Comparing films that contain carbon by work function and density of states near the Fermi level

Using WC in GPAW, we calculated the work function and density of states near the Fermi level of 11 films that contain carbon, and the results are collected in the table below. The structures used here come from an earlier relaxation with PBEsol, a different method from the one used for the values.

| crystal | crystal structure | film | work function (eV) | DOS within 0.2 eV of the Fermi level (states/eV per atom) |
|---|---|---|---|---|
| Co10B3C2(101) | – | 8 Å, C at the surface | 4.618 | 1.17 |
| Si3C(11-20) | R3m | 9.9 Å | 4.718 | 0.30 |
| IrCS4(010) | P2_1/c | 8.5 Å | 4.819 | 0.32 |
| TaVC2(110) | P4/mmm | 10.8 Å | 3.961 | 0.52 |
| ZrWC2(11-20) | P-6m2 | 9.3 Å | 3.853 | 0.53 |
| Si7C(010) | Cm | 9.1 Å | 4.866 | 0.29 |
| LiC6(10-10) | P6/mmm | 11.2 Å | 5.550 | 0.28 |
| Ta10B3P5C2(11-20) | – | 8 Å, C at the surface | 4.267 | 0.53 |
| Y4Sc2C3(10-11) | – | 9 Å, Sc at the surface | 2.741 | 0.98 |
| TaNbC2(110) | P4/mmm | 4.4 Å | 3.405 | 0.39 |
| Y2C(10-11) | – | 9 Å, Y at the surface | 2.652 | 1.03 |

No crystal in the table has a density of states near the Fermi level above that of Co10B3C2(101), which comes to 1.17 states/eV per atom, and none falls below that of LiC6(10-10), at 0.28 states/eV per atom. On the whole, crystals with a higher density of states near the Fermi level have a smaller work function, though the rule is not strict. One pair that breaks the pattern is Co10B3C2(101) and TaNbC2(110). Although Co10B3C2(101) has a higher density of states near the Fermi level (1.17 states/eV per atom, compared with 0.39 states/eV per atom for TaNbC2(110)), its work function is larger (4.618 eV, compared with 3.405 eV).